# Calculated surface energy and ionisation energy of films that contain arsenic

Listed below are 10 films that contain arsenic together with their surface energy and ionisation energy, as calculated with r2SCAN in the unnamed code.

```
crystal,crystal structure,film,surface energy (J/m²),ionisation energy (eV)
Al2GaAsP2(010),Imm2,5.9 Å,0.991,5.681
BeSnAs2(110),I-42d,11.9 Å,0.844,5.137
Ba2MgAs2(100),Cmc2_1,9.1 Å,0.806,3.290
AlGa2As3(100),Imm2,10.0 Å,0.772,5.325
BaCd2As2(10-11),P-3m1,10.4 Å,0.733,4.574
In3AsP2(11-20),P3m1,8.4 Å,0.643,5.345
GaAlAs2(11-20),P3m1,4.0 Å,0.601,5.856
GaIn4As5(010),Imm2,10.8 Å,0.588,5.098
In2SbAs(110),I-42d,13.4 Å,0.501,4.911
Si3As3N(0001),P6_3/m,5.7 Å,0.397,5.561
```

The surface energy is highest for Al2GaAsP2(010) (0.991 J/m²) and lowest for Si3As3N(0001) (0.397 J/m²). The ionisation energy does not follow the surface energy in any recognisable way across this set. A useful split is between the 3 crystals that contain indium and the others. The mean surface energy is 0.577 J/m² for the former and 0.735 J/m² for the latter.